## A table of longitudinal speed of sound, Debye temperature and volume per atom for crystals that contain magnesium

Here we have 11 crystals that contain magnesium, and for each one the table lists the longitudinal speed of sound, Debye temperature and volume per atom, all calculated with PET-OMat-S in UPET.

```
crystal,structure,longitudinal speed of sound (km/s),elastic Debye temperature (K),volume per atom (Å³)
MgCdTeSe,I2_12_12_1,3.58,187,31.73
Mg2Zn5CdTe8,R3m,3.53,195,31.61
Mg2Cd2TeSe3,C2,3.75,199,29.98
MgCu2GeTe4,I-4,3.65,204,29.21
Mg3ZnTe2SeS,Pm,4.13,228,28.45
Mg6Te5Se,C2/m,4.46,296,25.71
MgCu3O4,Pm,4.90,313,11.68
YMgGe,P6_3/mmc,5.02,353,21.82
CsMgF3,cubic perovskite,4.94,375,15.40
MgAl3,Cmmm,6.20,425,17.79
SrMgZnN2,P2/m,6.36,520,14.24
```

There's a trend here: go to a higher longitudinal speed of sound and the Debye temperature tends to be higher too. Take MgCdTeSe and Mg2Zn5CdTe8, though. The longitudinal speed of sound of MgCdTeSe is higher, 3.58 km/s to 3.53 km/s, but its Debye temperature, at 187 K, is lower than the 195 K of Mg2Zn5CdTe8. Of all the crystals here, SrMgZnN2 gives the highest Debye temperature, 520 K, and MgCdTeSe the lowest Debye temperature, 187 K. Split the table into the 6 crystals that contain tellurium and the others, and the mean Debye temperature is 218 K for the first group and 397 K for the second.